Here the calculated minimum optical phonon frequency, maximum zone-centre phonon frequency without LO shift and mean nearest-neighbour distance are shown for 15 crystals of space group R-3m. The values come from PET-OMat-S calculations carried out in UPET. The mean atomic mass in the table is not a result of the calculations. It follows directly from the chemical formula.

```json
[
  {"crystal": "ScBN2", "mean atomic mass (u)": 20.9, "min. optical phonon at Γ (cm⁻¹)": -506.5, "max. phonon at Γ, no LO shift (cm⁻¹)": 736, "mean nearest-neighbour distance (Å)": 1.980},
  {"crystal": "Li3PdRu3O8", "mean atomic mass (u)": 37.2, "min. optical phonon at Γ (cm⁻¹)": -144.9, "max. phonon at Γ, no LO shift (cm⁻¹)": 515, "mean nearest-neighbour distance (Å)": 2.082},
  {"crystal": "Mg3Hg2O5", "mean atomic mass (u)": 55.4, "min. optical phonon at Γ (cm⁻¹)": -85.2, "max. phonon at Γ, no LO shift (cm⁻¹)": 518, "mean nearest-neighbour distance (Å)": 2.211},
  {"crystal": "CuSbS2", "mean atomic mass (u)": 62.4, "min. optical phonon at Γ (cm⁻¹)": -51.6, "max. phonon at Γ, no LO shift (cm⁻¹)": 245, "mean nearest-neighbour distance (Å)": 2.624},
  {"crystal": "HfCdBi2", "mean atomic mass (u)": 177.2, "min. optical phonon at Γ (cm⁻¹)": 12.7, "max. phonon at Γ, no LO shift (cm⁻¹)": 138, "mean nearest-neighbour distance (Å)": 3.235},
  {"crystal": "HgPb3S4", "mean atomic mass (u)": 118.8, "min. optical phonon at Γ (cm⁻¹)": 15.7, "max. phonon at Γ, no LO shift (cm⁻¹)": 233, "mean nearest-neighbour distance (Å)": 2.931},
  {"crystal": "Pb5TeS4", "mean atomic mass (u)": 129.2, "min. optical phonon at Γ (cm⁻¹)": 19.1, "max. phonon at Γ, no LO shift (cm⁻¹)": 221, "mean nearest-neighbour distance (Å)": 3.039},
  {"crystal": "TiCdBi2", "mean atomic mass (u)": 144.6, "min. optical phonon at Γ (cm⁻¹)": 32.8, "max. phonon at Γ, no LO shift (cm⁻¹)": 217, "mean nearest-neighbour distance (Å)": 3.005},
  {"crystal": "Cu4Ru", "mean atomic mass (u)": 71.1, "min. optical phonon at Γ (cm⁻¹)": 65.8, "max. phonon at Γ, no LO shift (cm⁻¹)": 240, "mean nearest-neighbour distance (Å)": 2.562},
  {"crystal": "Sc7GaN8", "mean atomic mass (u)": 31.0, "min. optical phonon at Γ (cm⁻¹)": 70.3, "max. phonon at Γ, no LO shift (cm⁻¹)": 644, "mean nearest-neighbour distance (Å)": 2.239},
  {"crystal": "Li2MgMnPd4", "mean atomic mass (u)": 64.9, "min. optical phonon at Γ (cm⁻¹)": 77.3, "max. phonon at Γ, no LO shift (cm⁻¹)": 374, "mean nearest-neighbour distance (Å)": 2.630},
  {"crystal": "LiAl2HgPd4", "mean atomic mass (u)": 85.9, "min. optical phonon at Γ (cm⁻¹)": 82.4, "max. phonon at Γ, no LO shift (cm⁻¹)": 453, "mean nearest-neighbour distance (Å)": 2.597},
  {"crystal": "MgAl4", "mean atomic mass (u)": 26.4, "min. optical phonon at Γ (cm⁻¹)": 92.8, "max. phonon at Γ, no LO shift (cm⁻¹)": 311, "mean nearest-neighbour distance (Å)": 2.846},
  {"crystal": "Fe3Ni2", "mean atomic mass (u)": 57.0, "min. optical phonon at Γ (cm⁻¹)": 162.3, "max. phonon at Γ, no LO shift (cm⁻¹)": 256, "mean nearest-neighbour distance (Å)": 2.418},
  {"crystal": "Ti2C", "mean atomic mass (u)": 35.9, "min. optical phonon at Γ (cm⁻¹)": 254.2, "max. phonon at Γ, no LO shift (cm⁻¹)": 647, "mean nearest-neighbour distance (Å)": 2.114}
]
```

In this table, a higher maximum zone-centre phonon frequency without LO shift mostly goes along with a smaller mean nearest-neighbour distance. Cu4Ru and Li2MgMnPd4 are one counterexample. The maximum zone-centre phonon frequency without LO shift of Li2MgMnPd4 (374 cm⁻¹) is higher than that of Cu4Ru (240 cm⁻¹), but the mean nearest-neighbour distance of Li2MgMnPd4 (2.630 Å) is larger than that of Cu4Ru (2.562 Å). Another case that does not follow the tendency is Sc7GaN8 compared with Li3PdRu3O8. With 644 cm⁻¹, Sc7GaN8 has the higher maximum zone-centre phonon frequency without LO shift of the two, against 515 cm⁻¹ for Li3PdRu3O8, but its mean nearest-neighbour distance of 2.239 Å is larger than the 2.082 Å found for Li3PdRu3O8. Taken together, the 3 crystals in the table that contain sulfur have a mean maximum zone-centre phonon frequency without LO shift of 233 cm⁻¹. For the other crystals, the mean is 421 cm⁻¹.

The phonon table lists imaginary frequencies as negative numbers. Any negative value therefore indicates that the structure, as it stands, is not stable. Not every crystal considered here is necessarily one that can be made, and calculations like these do not settle the question. Some exist only on paper.